Table of crystals that contain sulfur with volume per atom and band gap

We calculate volume per atom and band gap for 10 crystals that contain sulfur with PBE, running VASP 6.6.1, and list the results below. The mean atomic mass follows from the formula of each crystal and is no output of the calculations. Measured band gaps are usually larger than those calculated with PBE.

```
crystal      structure  volume per atom (Å³)  mean atomic mass (u)  band gap (eV)
K2VCS            P-6m2                 23.10                 34.64          0.000
Sn2SeS3           R-3m                 25.28                 68.76          0.761
Ga3Ge2BiS8        C222                 20.79                 58.56          0.000
MgFeS2O8          C2/m                 11.73                 22.69          0.397
Cu2S             F-43m                 14.79                 53.05          0.000
Nb3S2O2             Pm                 16.91                 53.55          0.000
Zn3Pb3Se4S2       P4mm                 25.04                 99.81          0.000
GeSn4Te4S          R3m                 30.59                108.99          0.270
Mg2TeS            R-3m                 22.08                 52.07          0.344
ZrPt2SnS8         C2/m                 22.39                 71.38          0.538
```

Among these crystals, 3 contain tin. Their band gap averages 0.523 eV, while the rest average 0.106 eV. The band gap and the volume per atom vary here without any clear connection.